# Computed mean nearest-neighbour distance and surface energy of selected films that contain lithium

This table gives calculated values of the mean nearest-neighbour distance and surface energy for 13 films that contain lithium. All calculations were carried out with PET-OMat-S+D3(BJ) in UPET 0.3.1.

| crystal | crystal structure | film | mean nearest-neighbour distance (Å) | surface energy (J/m²) |
|---|---|---|---|---|
| BaLiBi(10-10) | P-62m | 21.8 Å | 3.2428 | 0.6 |
| LiInTe2(11-20) | P3m1 | 4.6 Å | 2.7108 | 0.3 |
| LiAuTe4(010) | P2/c | 8.8 Å | 2.6851 | 0.5 |
| LiAg3Cl4(100) | C2/m | 19.1 Å | 2.5948 | 0.5 |
| LiMgP(10-10) | P-62m | 11.3 Å | 2.4906 | 1.3 |
| Li2ScBiS4(010) | C2/m | 5.7 Å | 2.4788 | 1.1 |
| LiMgN(101) | P4_2/mmc | 8.6 Å | 2.0742 | 1.2 |
| Li2TiO3(010) | C2/c | 12.8 Å | 1.9373 | 2.5 |
| LiNbO3(11-20) | R3c | 7.7 Å | 1.8971 | 1.4 |
| LiTaO3(010) | Cmcm | 15.1 Å | 1.8956 | 2.9 |
| Li3Al2GaO6(010) | C2/m | 4.3 Å | 1.8640 | 2.5 |
| LiSiNO(100) | Pca2_1 | 13.0 Å | 1.6988 | 2.0 |
| LiPN2(110) | I-42d | 4.8 Å | 1.6862 | 2.3 |

- The surface energy ranges from 0.3 J/m² for LiInTe2(11-20) to 2.9 J/m² for LiTaO3(010).
- Crystals with a larger mean nearest-neighbour distance tend to have a lower surface energy, although the trend is not perfect.
- Compare LiTaO3(010) with LiPN2(110): LiTaO3(010) has the larger mean nearest-neighbour distance (1.8956 Å against 1.6862 Å) but the higher surface energy (2.9 J/m² against 2.3 J/m²).